The following table reports calculated maximum atomic spin moments for 7 crystals that contain oxygen, obtained with WC in PySCF. The geometries underlying these results were relaxed with PBEsol in a preceding step. The mean atomic mass is included for reference and is fixed by the formula, independent of the calculations.

| crystal | structure | max. spin moment of an atom (μB) | mean atomic mass (u) |
|---|---|---|---|
| KGdSn2O6 | P4/mmm | 7.010 | 53 |
| Gd2O3 | P-3m1 | 7.003 | 72 |
| EuTiO3 | cubic perovskite | 6.858 | 50 |
| KSmO2 | P6_3/mmc | 5.306 | 55 |
| FeO | rock salt | 3.747 | 36 |
| NdBi2BrO4 | P4/mmm | 3.036 | 88 |
| NiO | rock salt | 1.463 | 37 |

With a maximum atomic spin moment of 7.010 μB, KGdSn2O6 stands at the upper end of the range, while NiO, at 1.463 μB, marks the lower end. Across the crystals listed, the maximum atomic spin moment gives no reliable indication of the mean atomic mass.